Listed below are net spin moment per atom and volume per atom of 9 crystals of three elements. Every value was calculated with PBE+U using VASP 6.6.1.

| crystal | net moment per atom (μB) | volume per atom (Å³) |
|---|---|---|
| GdGaPd (Pbcm) | 2.5 | 20.5 |
| Eu3Ag6Pb5 (Pmmn) | 1.5 | 26.7 |
| Eu2Fe12Co5 (R-3m) | 1.3 | 13.8 |
| EuAl8Cu4 (I4/mmm) | 0.5 | 15.8 |
| CrCo2O5 (Cmcm) | 0.2 | 10.2 |
| Na4VF7 (P1) | 0.2 | 17.5 |
| Sr2Fe2F9 (P2_1) | 0.1 | 14.7 |
| Co4Bi2O9 (Pbam) | 0.0 | 12.6 |
| Ni3SO6 (R-3) | 0.0 | 9.6 |

On the whole, the crystals with a larger net spin moment per atom are also those with a larger volume per atom, with some exceptions. Eu2Fe12Co5 runs against this: its net spin moment per atom is larger than that of Na4VF7 (1.3 μB against 0.2 μB), yet its volume per atom, 13.8 Å³, is smaller than the 17.5 Å³ of Na4VF7. On average, the volume per atom is 10.8 Å³ for the 3 crystals that contain oxygen and 18.2 Å³ for the others.